## Crystals that contain silver: density of states near the Fermi level and Fermi velocity

Below are density of states near the Fermi level and Fermi velocity for 10 crystals that contain silver. They come from calculations with LDA, carried out in Quantum ESPRESSO 7.5. The mean atomic mass is not a calculated result. It follows directly from the formula.

| crystal | mean atomic mass (u) | DOS within 0.2 eV of the Fermi level (states/eV per atom) | mean Fermi velocity (×10⁵ m/s) |
|---|---|---|---|
| AgAu2Sn (P-6m2) | 155 | 0.49 | 7.8 |
| CoAg (WC type) | 83 | 1.28 | 2.7 |
| YInAg2 (Heusler) | 105 | 0.33 | 7.4 |
| AgPtMo2 (Pmm2) | 124 | 0.58 | 3.8 |
| CdAg2Pb (Heusler) | 134 | 0.32 | 11.8 |
| CdAg (Fd-3m) | 110 | 0.24 | 15.1 |
| AlAg (NiAs type) | 67 | 0.33 | 8.2 |
| Li2InAg (F-43m) | 59 | 0.31 | 10.6 |
| YAg (CsCl type) | 98 | 0.66 | 5.4 |
| MgAgSb (half-Heusler) | 85 | 0.16 | 7.4 |

Crystals with a higher Fermi velocity tend to have a lower density of states near the Fermi level, though not in every case. For CdAg2Pb and MgAgSb the order is different: CdAg2Pb has the higher Fermi velocity (11.8 ×10⁵ m/s versus 7.4 ×10⁵ m/s), while its density of states near the Fermi level (0.32 states/eV per atom) is higher than that of MgAgSb (0.16 states/eV per atom). The Fermi velocity is highest for CdAg, with 15.1 ×10⁵ m/s, and lowest for CoAg, with 2.7 ×10⁵ m/s.